This table gives the effective electron mass and band gap of 7 crystals that contain yttrium. The values come from LDA calculations run in FLEUR. A prior relaxation with r2SCAN provided the structures for these calculations.

| crystal | electron mass (mₑ) | band gap (eV) |
|---|---|---|
| YIn2N3 (C2/c) | 0.13 | 0.89 |
| YGaN2 (P3m1) | 0.14 | 0.89 |
| YSc2InN4 (I4/mmm) | 0.31 | 0.60 |
| YTlSe2 (I4/mcm) | 0.36 | 1.30 |
| LiYO2 (P6_3/mmc) | 0.49 | 3.30 |
| La2YAl3O9 (P-3m1) | 0.52 | 3.17 |
| LaYAl2O6 (R32) | 1.20 | 4.39 |

The largest band gap in the table belongs to LaYAl2O6, at 4.39 eV. The smallest belongs to YSc2InN4, at 0.60 eV. Crystals with a larger band gap mostly have a larger effective electron mass as well. This is a tendency, and exceptions occur. YIn2N3 and YSc2InN4 go against this tendency. YIn2N3 has the larger band gap of the two (0.89 eV against 0.60 eV). Yet its effective electron mass is smaller (0.13 mₑ against 0.31 mₑ). For the 3 crystals that contain oxygen, the band gap averages 3.62 eV. For all others it averages 0.92 eV.